**Computed volume per atom and lattice parameter b for crystals of space group Immm that contain oxygen**

Listed here are volume per atom and lattice parameter b for 6 crystals of space group Immm that contain oxygen. The values were obtained from calculations with PBEsol+U in VASP.

| crystal | volume per atom (Å³) | b (Å) |
|---|---|---|
| HfSi2GeO8 | 9.45 | 6.184 |
| HfSi2SnO8 | 10.04 | 6.332 |
| Mg2NiO3 | 9.07 | 4.170 |
| HfTiSi2O8 | 9.70 | 6.284 |
| ZrHfSi2O8 | 10.19 | 6.349 |
| HfVSn2O8 | 11.70 | 6.670 |

When sorted by lattice parameter b, the crystals stand in exactly the same order as when sorted by volume per atom, without exception. HfVSn2O8 shows the largest volume per atom of the table and Mg2NiO3 the smallest.